The following table gives calculated ionisation energy, minimum direct gap and electron affinity for 11 films with (11-20) faces. The calculations used LDA and were carried out with CP2K. The geometries used here were obtained from an earlier relaxation with PBEsol.

| crystal | crystal structure | film | ionisation energy (eV) | minimum direct gap (eV) | electron affinity (eV) |
|---|---|---|---|---|---|
| NaSnN(11-20) | P6_3mc | 6.6 Å | 3.563 | 0.8 | 2.78 |
| VGaC2(11-20) | R3m | 8.2 Å | 4.671 | 0.7 | 4.24 |
| ScAlIn2As4(11-20) | P3m1 | 10.6 Å | 5.097 | 1.1 | 3.98 |
| MgGeN2(11-20) | R3m | 8.0 Å | 5.213 | 0.7 | 4.54 |
| GaInAsN(11-20) | P3m1 | 3.8 Å | 5.498 | 1.8 | 3.77 |
| Zn3Hg2TeS4(11-20) | – | 8 Å, Te at the surface | 5.595 | 1.5 | 4.08 |
| Al3InN4(11-20) | P3m1 | 6.4 Å | 5.757 | 1.5 | 4.23 |
| ZnGeN2(11-20) | R3m | 6.4 Å | 5.951 | 0.8 | 5.23 |
| Al3AsP2(11-20) | P3m1 | 3.9 Å | 6.047 | 2.2 | 3.94 |
| PbSbAsO6(11-20) | P312 | 7.7 Å | 7.454 | 2.4 | 5.10 |
| KBrF6(11-20) | R-3 | 3.8 Å | 8.913 | 3.8 | 5.13 |

Of the crystals listed, 5 contain nitrogen. Their mean minimum direct gap is 1.1 eV, against 1.9 eV for the remainder. Crystals with a larger minimum direct gap tend to have a higher ionisation energy as well, although the relation is not strict. The tendency does not hold for GaInAsN(11-20) and ZnGeN2(11-20). Although the minimum direct gap of GaInAsN(11-20) is larger (1.8 eV compared with 0.8 eV), its ionisation energy, 5.498 eV, is lower than that of ZnGeN2(11-20), 5.951 eV.